**Minimum direct gap and surface energy for films that contain silver**

Listed here are 13 films that contain silver with their minimum direct gap and surface energy. I obtained every value from PBE calculations run in VASP.

| crystal | crystal structure | film | minimum direct gap (eV) | surface energy (J/m²) |
|---|---|---|---|---|
| Ag2O3(010) | Fdd2 | 12.9 Å | 0.32 | 0.97 |
| TaAgS3(110) | Cmcm | 6.6 Å | 0.54 | 0.66 |
| LaAgSO(100) | P4/nmm | 4.1 Å | 1.44 | 0.62 |
| Li2AgSb(100) | Cmcm | 8.1 Å | 0.52 | 0.38 |
| BaAg2S2(11-20) | P-3m1 | 4.4 Å | 1.27 | 0.34 |
| Na4AgCl5(100) | Immm | 6.0 Å | 1.62 | 0.33 |
| Cs2GaAgF6(110) | Fm-3m | 9.5 Å | 2.62 | 0.28 |
| Ag2BrCl(11-20) | R-3m | 6.1 Å | 0.82 | 0.28 |
| Na3Ag2Cl5(11-20) | R-3m | 4.0 Å | 3.04 | 0.15 |
| KAg3Se2(110) | C2/m | 8.5 Å | 2.06 | 0.13 |
| Cs2GaAgCl6(11-20) | P-3m1 | 14.8 Å | 2.29 | 0.12 |
| CsAgCl2(001) | Cmcm | 8.7 Å | 2.71 | 0.11 |
| CuAgBr2(11-20) | R3m | 6.3 Å | 1.74 | -0.01 |

The surface energy ranges from -0.01 J/m² for CuAgBr2(11-20) to 0.97 J/m² for Ag2O3(010). As a rule, a larger minimum direct gap goes with a lower surface energy here, with some exceptions. The tendency does not hold for Na3Ag2Cl5(11-20) and CuAgBr2(11-20). Although Na3Ag2Cl5(11-20) has the larger minimum direct gap, 3.04 eV compared with 1.74 eV, its surface energy of 0.15 J/m² is higher than the -0.01 J/m² of CuAgBr2(11-20). Taking only the 3 crystals that contain sulfur, the mean surface energy is 0.54 J/m², compared with 0.27 J/m² for all other entries.